The table lists the density, formation energy and mean nearest-neighbour distance of 15 crystals that contain selenium, calculated with rev-vdW-DF2 in VASP 6.6.1.

| crystal | density (g/cm³) | formation energy (eV/atom) | mean nearest-neighbour distance (Å) |
|---|---|---|---|
| Sn2TeSe (P4/mmm) | 6.2 | -0.359 | 3.105 |
| Bi2TeSe (P3m1) | 8.0 | -0.253 | 3.035 |
| GeSnSe2 (P2_1/m) | 5.7 | -0.350 | 2.652 |
| ZrHfTaNbSe8 (P2/m) | 7.0 | -1.062 | 2.627 |
| Ge4TeSe3 (Cmc2_1) | 5.5 | -0.189 | 2.608 |
| TiMoTeSe3 (P2_1/m) | 6.4 | -0.799 | 2.583 |
| TiNb2MoSe8 (Pmm2) | 6.2 | -0.828 | 2.574 |
| HfW2MoSe8 (P1) | 8.3 | -0.668 | 2.560 |
| WMo3Se8 (Imm2) | 7.4 | -0.651 | 2.541 |
| Ga4Tl4Se7S (Pm) | 6.4 | -0.348 | 2.537 |
| W4Se7S (P3m1) | 9.0 | -0.598 | 2.525 |
| FeSe (NiAs type) | 7.3 | -0.116 | 2.495 |
| PtW3Se3S5 (P3m1) | 8.3 | -0.571 | 2.456 |
| ZrPbSeC (R3m) | 6.9 | -0.011 | 2.432 |
| MoSeO6 (Amm2) | 4.3 | -1.102 | 1.782 |

Here density and mean nearest-neighbour distance vary without a clear connection. The 4 crystals that contain tungsten have a mean density of 8.2 g/cm³, the others one of 6.4 g/cm³.